Arsenic-doped crystals that contain sulfur and their calculated gap between filled and empty levels and maximum atomic spin moment

The following table holds 10 arsenic-doped crystals that contain sulfur. For each of them the gap between filled and empty levels and maximum atomic spin moment were calculated with PBE+D3(BJ), and the program used was VASP 6.6.1.

```
crystal	crystal structure	defect	gap between filled and empty levels (eV)	max. spin moment of an atom (μB)
Al2SeS	P-6m2	As-doped, cell of 72 atoms	0.000	0.15
Sb4S4I3Br	Pm	As-doped, cell of 24 atoms	0.000	0.16
Al8Se7S	P3m1	As-doped, cell of 64 atoms	0.050	0.16
SbSI	Pnma	As-doped, cell of 24 atoms	0.000	0.16
Sn4SeS7	Pm	As-doped, cell of 24 atoms	0.000	0.22
Sn3SeS5	P3m1	As-doped, cell of 36 atoms	0.000	0.23
Ga3InS4	P3m1	As-doped, cell of 32 atoms	0.000	0.26
SiSeS	Pban	As-doped, cell of 48 atoms	0.516	0.31
NbSeSBr2	C2/m	As-doped, cell of 30 atoms	0.173	0.32
SiS2	Ibam	As-doped, cell of 36 atoms	0.732	0.34
```

The maximum atomic spin moment is largest for As-doped SiS2, at 0.34 μB, and smallest for As-doped Al2SeS, at 0.15 μB. If we compare two crystals, the one with the larger gap between filled and empty levels will in most cases also have the larger maximum atomic spin moment. One exception: As-doped Al8Se7S has a larger gap between filled and empty levels than As-doped Ga3InS4 (0.050 eV against 0.000 eV), while its maximum atomic spin moment is smaller (0.16 μB against 0.26 μB).